### Crystals that contain hafnium: densities of states near the Fermi level

Using Quantum ESPRESSO with PBE, we calculated the densities of states near the Fermi level for 7 crystals that contain hafnium. The table shows what came out. Before these calculations, the structures were relaxed with a different method, PBEsol. The mean atomic mass simply follows from each formula and does not come from the calculations.

| crystal | structure | mean atomic mass (u) | DOS within 0.2 eV of the Fermi level (states/eV per atom) |
|---|---|---|---|
| HfNbWC3 | P3m1 | 82 | 0.35 |
| HfVWC3 | P3m1 | 75 | 0.46 |
| Hf2TiNb2C5 | I4mm | 65 | 0.28 |
| Zr2Hf2C3N | R-3m | 74 | 0.17 |
| ZrHfSi2 | Pmn2_1 | 81 | 0.23 |
| HfCrNO | R3m | 65 | 0.41 |
| HfTaWC3 | P3m1 | 97 | 0.34 |

HfVWC3 has the highest density of states near the Fermi level here, 0.46 states/eV per atom, while Zr2Hf2C3N has the lowest density of states near the Fermi level, 0.17 states/eV per atom. Knowing the mean atomic mass of a crystal here tells us little about its density of states near the Fermi level.

HfVWC3 and Zr2Hf2C3N have nearly the same mean atomic mass (75 u and 74 u) but clearly different densities of states near the Fermi level: 0.46 states/eV per atom and 0.17 states/eV per atom. The mean density of states near the Fermi level is 0.38 states/eV per atom for the 3 crystals that contain tungsten and 0.27 states/eV per atom for those that do not. The series HfVWC3 0.46 states/eV per atom, HfNbWC3 0.35 states/eV per atom, HfTaWC3 0.34 states/eV per atom swaps one element for the next one down its group, and each step lowers the density of states near the Fermi level.